# Computed density, mean nearest-neighbour distance and band gap for crystals that contain oxygen

Each row is one of 9 crystals that contain oxygen, and the columns give its density, mean nearest-neighbour distance and band gap as calculated with r2SCAN+SOC using the unnamed plane-wave code.

| crystal | structure | density (g/cm³) | mean nearest-neighbour distance (Å) | band gap (eV) |
|---|---|---|---|---|
| La3ScO | Pm-3m | 5.89 | 2.7756 | 0.00 |
| LiOsO3 | R-3c | 8.31 | 1.9102 | 0.00 |
| TcO3 | ReO3 type | 4.66 | 1.8664 | 0.00 |
| CaCd3O4 | Pm-3m | 6.95 | 2.3617 | 0.42 |
| WO3 | Pbcn | 7.17 | 1.7844 | 1.84 |
| LaHO | Fddd | 4.94 | 2.4065 | 2.66 |
| SrTiO3 | R-3 | 4.61 | 1.9995 | 4.13 |
| ZrHfO4 | I4_1/a | 8.25 | 2.0590 | 4.87 |
| HfO2 | P4_2/nmc | 10.51 | 2.0575 | 5.28 |

Start with the extremes: the mean nearest-neighbour distance is largest for La3ScO, at 2.7756 Å, and smallest for WO3, at 1.7844 Å. In this table, mean nearest-neighbour distance and band gap show no clear relation.